# Calculated ionisation energy and electron affinity of films with (11-20) faces

For 8 films with (11-20) faces we give the ionisation energy and electron affinity. All values were computed with revPBE using GPAW. Structural relaxation had been carried out beforehand with r2SCAN.

```
crystal          crystal structure    film  ionisation energy (eV)  electron affinity (eV)
K2PtSi2(11-20)               P-3m1  11.5 Å                    3.30                    3.26
CaCN2(11-20)                  R-3m   5.6 Å                    3.91                    1.42
CaGaGeH(11-20)                P3m1   6.2 Å                    3.97                    3.60
GeSnTeSe(11-20)                R3m   4.2 Å                    4.51                    3.53
KYS2(11-20)                   R-3m   8.1 Å                    4.58                    2.01
MgCdS2(11-20)                 R-3m  15.2 Å                    5.02                    4.03
GaAlAs2(11-20)                 R3m   8.0 Å                    5.10                    3.95
MgCdSeS(11-20)                P3m1  12.5 Å                    5.79                    3.78
```

At 5.79 eV, the ionisation energy of MgCdSeS(11-20) is the highest in the table. That of K2PtSi2(11-20), 3.30 eV, is the lowest. Where the ionisation energy is higher, the electron affinity is mostly larger too.

KYS2(11-20) and CaGaGeH(11-20) go against this: KYS2(11-20) has the higher ionisation energy (4.58 eV against 3.97 eV), yet its electron affinity is smaller (2.01 eV against 3.60 eV). A similar ionisation energy need not mean a similar electron affinity: GeSnTeSe(11-20) and KYS2(11-20) have ionisation energies of 4.51 eV and 4.58 eV but electron affinities of 3.53 eV and 2.01 eV. The mean ionisation energy is 5.13 eV over the 3 crystals that contain sulfur and 4.16 eV over the remainder.